### Crystals of space group P321: calculated net spin moment per atom and band gap on the k-point mesh

For 8 crystals of space group P321 we collect here the net spin moment per atom and band gap on the k-point mesh, obtained from calculations with PBE+U in VASP 6.6.1. A gap below 0.1 eV counts as zero.

| crystal | net moment per atom (μB) | gap on the k-point mesh (eV) |
|---|---|---|
| NaInCoF6 | 0.333 | 2.90 |
| Li6VMn2F18 | 0.259 | 1.70 |
| La3ZrFe5O14 | 0.217 | 2.92 |
| Mn3Al2Ge4O14 | 0.217 | 1.80 |
| LiCoPbF6 | 0.148 | 1.37 |
| K6TiCr2F18 | 0.148 | 1.99 |
| LiMnCoF6 | 0.111 | 1.11 |
| LiVCuF6 | 0.111 | 0.00 |

The band gap on the k-point mesh and the net spin moment per atom broadly go together: where the band gap on the k-point mesh is larger, the net spin moment per atom is usually larger as well. One exception is K6TiCr2F18: its band gap on the k-point mesh of 1.99 eV is larger than that of Li6VMn2F18 (1.70 eV), but its net spin moment per atom, 0.148 μB, is smaller than the 0.259 μB of Li6VMn2F18.

It is instructive to look at NaInCoF6 and La3ZrFe5O14. Their band gap on the k-point mesh hardly differs (2.90 eV, 2.92 eV), but the net spin moment per atom of NaInCoF6 is 0.333 μB and that of La3ZrFe5O14 is 0.217 μB. Averaged over the 4 crystals that contain lithium, the net spin moment per atom is 0.157 μB, compared with 0.229 μB for the remaining ones.